# Computed change in volume per atom and distance to the site's neighbours for a set of point defects in crystals that contain nitrogen

Every value in the table below is a calculated one: Quantum ESPRESSO was used with PBEsol to obtain the change in volume per atom and distance to the site's neighbours of 10 point defects in crystals that contain nitrogen.

| crystal | crystal structure | defect | change in volume (%) | mean distance to neighbours (Å) |
|---|---|---|---|---|
| TaNbN2 | Pmm2 | 12.5% O | 0.297 | 2.24 |
| Al3Ga5N8 | P3m1 | 16.7% Mn | 0.449 | 1.95 |
| KTiCuN2 | P-4m2 | 25% Sr | -1.612 | 2.77 |
| TiNbN2 | I4_1/amd | 25% S | 20.394 | 2.49 |
| AlGaInN3 | P3m1 | Ge-doped, cell of 36 atoms | 3.733 | 2.41 |
| Al2Ga3InN6 | P3m1 | Hg-doped, cell of 48 atoms | 1.463 | 2.20 |
| ScN | I4/mmm | Si-doped, −1% biaxial strain in the (001) plane, cell of 32 atoms | 2.164 | 2.40 |
| GaIn3N4 | P-42m | 16.7% Pb, +0.75% biaxial strain in the (001) plane | 2.132 | 2.23 |
| Al2PN | P3m1 | 25% Se | 1.972 | 2.42 |
| HfNb2CN2 | P-3m1 | Ta-doped, cell of 24 atoms | -0.635 | 2.21 |

At one end of the range is KTiCuN2 with 25% Sr, whose distance to the site's neighbours is largest in the table at 2.77 Å, and at the other end is Al3Ga5N8 with 16.7% Mn, whose distance to the site's neighbours is smallest, at 1.95 Å. In this table the distance to the site's neighbours and the change in volume per atom show no clear relation to each other. Averaged over the 4 crystals that contain gallium, the distance to the site's neighbours is 2.20 Å. For the remaining crystals the average is 2.42 Å.